Computed maximum shift of a host atom, outward shift of the neighbours and density of states near the Fermi level of point defects in crystals that contain silicon

I calculated the maximum shift of a host atom, outward shift of the neighbours and density of states near the Fermi level of 16 point defects in crystals that contain silicon with PBE, using VASP, and collected the results in the following table.

```
crystal     crystal structure                                                           defect  max. shift of a host atom (Å)  mean outward shift of neighbours (Å)  DOS within 0.4 eV of the Fermi level (states/eV per atom)
LaRu2Si2               I4/mmm                                     Ru vacancy, cell of 24 atoms                            0.1                                 -0.10                                                      0.570
Ta5Si3                 I4/mcm                      Si vacancy (10-fold site), cell of 31 atoms                            0.1                                 -0.02                                                      0.368
SiGeSn2                   R3m                                     Ge vacancy, cell of 27 atoms                            2.2                                 -0.51                                                      0.279
NbWMoSi6                 I4mm                               Mo-on-W antisite, cell of 36 atoms                            0.0                                  0.00                                                      0.228
Co2NiSi6                P-3m1                              Co-on-Ni antisite, cell of 36 atoms                            0.0                                 -0.03                                                      0.280
Hf5Si3               P6_3/mcm                                     Si vacancy, cell of 31 atoms                            0.1                                  0.00                                                      0.605
Si2GeC                   Pmm2                                     Ge vacancy, cell of 31 atoms                            0.5                                 -0.04                                                      0.186
NbWSi4                   C2/m                               W-on-Nb antisite, cell of 36 atoms                            0.0                                 -0.01                                                      0.262
TaWSi4                   C2/m        Si vacancy (next to 5 Si, 2 Ta and 3 W), cell of 35 atoms                            0.1                                 -0.02                                                      0.326
Hf2TiWSi8                C222  Si vacancy (next to 3 Hf, 9 Si, 1 Ti and 1 W), cell of 23 atoms                            0.1                                 -0.03                                                      0.369
TiTaSi2                  R-3m                              Ti-on-Ta antisite, cell of 28 atoms                            0.0                                 -0.02                                                      0.546
Ti3NbSi4                 Pmmm                Si-on-Ti antisite (site 2 of 3), cell of 32 atoms                            0.3                                  0.03                                                      0.585
ZrTi3Si3Ge                 Pm                              Ti-on-Zr antisite, cell of 32 atoms                            0.1                                 -0.05                                                      0.428
Pt2Si3               P6_3/mmc                                     Pt vacancy, cell of 39 atoms                            0.7                                 -0.12                                                      0.281
CdSiH6                    R-3                                     Cd vacancy, cell of 31 atoms                            0.1                                  0.08                                                      0.148
PdPtSi2                Pmn2_1                       Si vacancy (site 2 of 2), cell of 31 atoms                            0.1                                  0.00                                                      0.251
```

Sorting the crystals by outward shift of the neighbours did not bring them into any recognisable order of density of states near the Fermi level.